### Minimum direct gaps in crystals that contain selenium

Listed below are 9 crystals that contain selenium with their minimum direct gaps, as computed with GLLB-SC in GPAW 26.7.0. The crystal structures were relaxed beforehand with r2SCAN, a different method from the one used for these values. The mean atomic mass is determined by the formula and requires no calculation.

```json
[
  {"crystal": "Mg2TeSe (I-42d)", "minimum direct gap (eV)": 4.47, "mean atomic mass (u)": 64},
  {"crystal": "ZrSnSe2S2 (P-4)", "minimum direct gap (eV)": 2.35, "mean atomic mass (u)": 72},
  {"crystal": "ZnSe (P6_3mc)", "minimum direct gap (eV)": 2.31, "mean atomic mass (u)": 72},
  {"crystal": "ZnCdSeS (Pmm2)", "minimum direct gap (eV)": 1.97, "mean atomic mass (u)": 72},
  {"crystal": "ZnIn2Se4 (I-4)", "minimum direct gap (eV)": 2.03, "mean atomic mass (u)": 87},
  {"crystal": "BaSe (rock salt)", "minimum direct gap (eV)": 4.25, "mean atomic mass (u)": 108},
  {"crystal": "Cd2PbSe3 (P3m1)", "minimum direct gap (eV)": 1.99, "mean atomic mass (u)": 111},
  {"crystal": "Hg2Pb6Se5S3 (Pm)", "minimum direct gap (eV)": 1.73, "mean atomic mass (u)": 133},
  {"crystal": "Pb3Te2Se (P-3m1)", "minimum direct gap (eV)": 1.34, "mean atomic mass (u)": 159}
]
```

Of the crystals listed, Mg2TeSe has the largest minimum direct gap (4.47 eV) and Pb3Te2Se the smallest (1.34 eV). The table shows a tendency for the mean atomic mass and the minimum direct gap to vary in opposite directions. BaSe and ZnCdSeS are one exception. BaSe has the higher mean atomic mass of the two, 108 u compared with 72 u, while its minimum direct gap, 4.25 eV, is larger than that of ZnCdSeS, 1.97 eV. For the 3 crystals that contain lead, the minimum direct gap averages 1.69 eV. The remaining crystals average 2.90 eV.